Table of substitution energy, distance to the site's neighbours and change in volume per atom for rhenium-doped crystals

The following substitution energy, distance to the site's neighbours and change in volume per atom of 6 rhenium-doped crystals were calculated with UPET at the PET-OMat-S level.

\begin{tabular}{lrrrrr}
\hline
crystal & crystal structure & defect & substitution energy (eV) & mean distance to neighbours (Å) & change in volume (\%) \\
\hline
Ag & fcc & Re-doped, cell of 27 atoms & 3.4 & 2.906 & -0.656 \\
Ta & bcc & Re-doped, cell of 32 atoms & -0.9 & 2.803 & -0.663 \\
W & bcc & Re-doped, cell of 32 atoms & 0.1 & 2.755 & -0.206 \\
MnAl12 & Im-3 & Re-doped, cell of 52 atoms & -0.4 & 2.721 & 0.568 \\
TaC & rock salt & Re-doped, cell of 32 atoms & 3.0 & 2.236 & -0.561 \\
SiC & P6\_3mc & Re-doped, cell of 32 atoms & 4.4 & 1.992 & 1.478 \\
\hline
\end{tabular}

The distances to the site's neighbours span 1.992 Å (Re-doped SiC) to 2.906 Å (Re-doped Ag). A larger distance to the site's neighbours generally goes with a smaller change in volume per atom across these crystals. Re-doped Ag and Re-doped Ta go against this tendency: Re-doped Ag has the larger distance to the site's neighbours (2.906 Å against 2.803 Å), yet its change in volume per atom is larger (-0.656 % against -0.663 %). Only neutral defects are considered. The pure elements serve as the source and sink for added or removed atoms.